# Calculated values of net spin moments per atom for crystals that contain manganese

The table lists the net spin moments per atom of 15 crystals that contain manganese, calculated with PBE in Quantum ESPRESSO. These calculations were performed on structures previously relaxed with PBEsol. The mean atomic mass in the table was obtained from the chemical formula and was not a result of the calculations.

| crystal | structure | mean atomic mass (u) | net moment per atom (μB) |
|---|---|---|---|
| Mn3Co3Sn2 | P4mm | 72.4 | 1.40 |
| Mn2NiHg3 | P4/mmm | 128.4 | 1.27 |
| Mn2CoNiSb2 | R3m | 78.5 | 1.17 |
| Mn2CoPdGe2 | P-6m2 | 70.1 | 1.06 |
| VMnS2O2 | Pm | 33.7 | 0.58 |
| Mn3ZnAl5Cu3 | P4mm | 46.3 | 0.54 |
| MnAl2RePb2 | P-4m2 | 118.3 | 0.46 |
| Li2Ta3MnO8 | R3m | 52.8 | 0.30 |
| Sr2ScMnO5F | Pmmm | 37.4 | 0.30 |
| MnCdSn2P2N2 | P3m1 | 61.8 | 0.25 |
| MnPt | P4/mmm | 125.0 | 0.00 |
| MnInO3 | Cm | 43.6 | 0.00 |
| RbMnF3 | cubic perovskite | 39.5 | 0.00 |
| NaMnAs | P4/nmm | 50.9 | 0.00 |
| MnCdTe2 | Pmmm | 105.6 | 0.00 |

Within this table, the net spin moment per atom could not be predicted from the mean atomic mass. Averaged over the 3 crystals that contain cobalt, the net spin moment per atom was 1.21 μB, whereas the average over the rest was 0.31 μB.